# Films that contain iron compared by net spin moment per atom, work function and density of states near the Fermi level

Calculated values of net spin moment per atom, work function and density of states near the Fermi level for 9 films that contain iron follow. All runs used r2SCAN in VASP. Crystal structures come from a prior relaxation with PBEsol.

| crystal | crystal structure | film | net moment per atom (μB) | work function (eV) | DOS within 0.2 eV of the Fermi level (states/eV per atom) |
|---|---|---|---|---|---|
| FeGe(001) | P2_13 | 6.9 Å | 1.1 | 4.453 | 0.60 |
| Mn2Fe5Co3(110) | – | 10 Å, Mn at the surface | 2.7 | 4.470 | 0.65 |
| GaFe3(110) | Fm-3m | 4.0 Å | 2.1 | 4.479 | 0.71 |
| Fe5Ni2(100) | C2/m | 4.1 Å | 2.3 | 4.586 | 0.88 |
| FeNi2Ru(001) | – | 9 Å, Ru at the surface | 1.4 | 4.596 | 0.76 |
| MnFe2Ni3(110) | Pmmm | 8.1 Å | 1.9 | 4.784 | 0.69 |
| FeCo2Si(110) | Heusler | 7.8 Å | 1.4 | 4.871 | 0.44 |
| FeCo(110) | – | 10 Å, Co at the surface | 2.4 | 4.921 | 0.42 |
| FePt3(111) | Cu3Au type | 6.7 Å | 1.1 | 5.310 | 0.83 |

FePt3(111) has the largest work function in the table (5.310 eV), and FeGe(001) has the smallest (4.453 eV). No clear trend links work function and net spin moment per atom across these crystals.